I calculated the maximum shift of a host atom, outward shift of the neighbours, defect formation energy and density of states near the Fermi level of 11 point defects in crystals that contain copper with PBEsol, running GPAW 26.7.0, and set out the values in the table below.

| crystal | crystal structure | defect | max. shift of a host atom (Å) | mean outward shift of neighbours (Å) | defect formation energy (eV) | DOS within 0.4 eV of the Fermi level (states/eV per atom) |
|---|---|---|---|---|---|---|
| MgCuBi | half-Heusler | Mg vacancy, cell of 23 atoms | 0.055 | -0.008 | 0.839 | 0.217 |
| SrCuP | P6_3/mmc | P vacancy, cell of 23 atoms | 0.245 | 0.245 | 3.671 | 0.261 |
| BaCu4As2 | R-3m | Cu vacancy (13-fold site), cell of 27 atoms | 0.139 | -0.048 | 0.244 | 0.303 |
| Ga2Cu | P4/mmm | Ga vacancy, cell of 23 atoms | 0.180 | -0.080 | 1.193 | 0.310 |
| Al5Cu | P-3m1 | Cu-on-Al antisite (site 3 of 3), cell of 24 atoms | 0.059 | -0.022 | -0.048 | 0.403 |
| CuS | P6_3/mmc | S vacancy (4-fold site), cell of 35 atoms | 1.024 | -0.509 | 1.528 | 0.427 |
| ZrCu4Ag | F-43m | Zr-on-Cu antisite, cell of 24 atoms | 0.121 | 0.072 | 1.667 | 0.475 |
| CuSe2 | Pa-3 | Se vacancy, cell of 23 atoms | 0.137 | 0.092 | 0.981 | 0.567 |
| Cu7Ir | P4/mmm | Cu vacancy (site 3 of 4), cell of 31 atoms | 0.035 | -0.027 | 1.550 | 0.627 |
| ScCu2IN2 | P-6m2 | Cu vacancy, cell of 23 atoms | 0.140 | 0.105 | 1.063 | 0.704 |
| CuIr | P4/mmm | Cu vacancy, cell of 31 atoms | 0.045 | -0.043 | 1.648 | 1.370 |

The largest outward shift of the neighbours in the table belongs to the P vacancy in SrCuP and the smallest to the S vacancy in CuS. I have looked for a pattern linking defect formation energy and outward shift of the neighbours in these data and found none that is clear. The defect formation energy hardly distinguishes the S vacancy in CuS from the Cu vacancy in Cu7Ir, being 1.528 eV and 1.550 eV respectively. Their outward shift of the neighbours does: -0.509 Å for the S vacancy in CuS, -0.027 Å for the Cu vacancy in Cu7Ir. The defects are neutral, and their energies are for atoms exchanged with the pure elements.